Calculated defect formation energy and maximum shift of a host atom for hydrogen interstitials in crystals that contain nitrogen

For each of 8 hydrogen interstitials in crystals that contain nitrogen, the following table gives the defect formation energy and maximum shift of a host atom as calculated with PET-OMat-S+D3(BJ) in UPET 0.3.1.

```
crystal     crystal structure                                                                    defect  defect formation energy (eV)  max. shift of a host atom (Å)
Al3InN4                    Cm                                          H interstitial, cell of 33 atoms                          1.15                          0.846
LiH2N                     I-4                                          H interstitial, cell of 65 atoms                          0.42                          0.635
Li3N                   P6/mmm  H interstitial, +1% biaxial strain in the (0001) plane, cell of 33 atoms                         -0.20                          0.612
GaInN2                   P3m1  H interstitial, −1% biaxial strain in the (0001) plane, cell of 37 atoms                          0.63                          0.595
SiGe3Sn2N8                R3m                                          H interstitial, cell of 29 atoms                          0.32                          0.380
Si3Ge3N8                   R3                                          H interstitial, cell of 29 atoms                          0.54                          0.171
Ge3Sn3N8                   C2                                          H interstitial, cell of 29 atoms                         -0.25                          0.161
AlN                  wurtzite                                          H interstitial, cell of 37 atoms                          2.72                          0.049
```

Of all entries, the H interstitial in Ge3Sn3N8 has the lowest defect formation energy at -0.25 eV, whereas the H interstitial in AlN reaches 2.72 eV, the highest defect formation energy listed. Comparing the maximum shift of a host atom with the defect formation energy across the table reveals no systematic trend. The defects are neutral, and their energies refer to atoms exchanged with the pure elements.